**The maximum atomic spin moment and degree of spin polarisation near the Fermi level of crystals of space group Cmmm**

In the following table I have gathered the maximum atomic spin moment and degree of spin polarisation near the Fermi level of 9 crystals of space group Cmmm, which were obtained from LDA (VWN) calculations carried out in FLEUR. The crystal structures used here had already been relaxed with PBE before these calculations were carried out. The mean atomic mass in the table is not a result of the calculations, since it follows directly from the chemical formula.

\begin{tabular}{lrrr}
\hline
crystal & max. spin moment of an atom (μB) & mean atomic mass (u) & degree of spin polarisation (\%) \\
\hline
Mn2AlB2 & 0.18 & 31.7 & 9.68 \\
TaRuO4 & 0.52 & 57.7 & 39.75 \\
GaFe2B2 & 1.27 & 40.6 & 8.64 \\
NbVO4 & 1.38 & 34.6 & 82.69 \\
CoCu2Ag & 1.52 & 73.5 & 65.67 \\
CoCu2Pt & 1.79 & 95.3 & 71.04 \\
FeRu & 2.57 & 78.5 & 3.39 \\
Fe4Co3Ni & 2.71 & 57.4 & 71.50 \\
Fe5Pt & 2.76 & 79.1 & 38.45 \\
\hline
\end{tabular}

The maximum atomic spin moment and the mean atomic mass appear to be linked, since a larger maximum atomic spin moment generally comes with a higher mean atomic mass in this set. An example that breaks the trend is NbVO4, whose maximum atomic spin moment of 1.38 μB is larger than the 0.52 μB of TaRuO4, but whose mean atomic mass of 34.6 u is lower than the 57.7 u of TaRuO4. Among the 4 crystals that contain iron, the maximum atomic spin moment averages 2.33 μB, whereas the other crystals average 1.08 μB.